# Calculated mean nearest-neighbour distance and band gap of films that contain tin

The table below holds 9 films that contain tin. Its columns give the mean nearest-neighbour distance and band gap. The values come from calculations with r2SCAN in the unnamed code.

```
crystal,crystal structure,film,mean nearest-neighbour distance (Å),band gap (eV)
Sn2Te5(010),C2/m,8.6 Å,2.82,0.82
GeSn4Te5(110),I4,13.9 Å,2.92,1.01
SnPb2Se3(100),Immm,8.5 Å,2.80,1.18
Ti2ZnSn(110),Pmmm,7.1 Å,2.77,0.00
ThPdSn(110),half-Heusler,9.5 Å,2.81,0.24
Ge2Sn3C(11-20),P3m1,4.1 Å,2.35,0.60
GeSn2C(100),Pmn2_1,3.9 Å,2.22,0.99
SnO2(100),rutile,12.1 Å,2.03,2.13
TaSi2SnC2(11-20),P3m1,9.3 Å,2.03,0.00
```

Compare the mean nearest-neighbour distance with the band gap. No clear pattern connects the two in this table.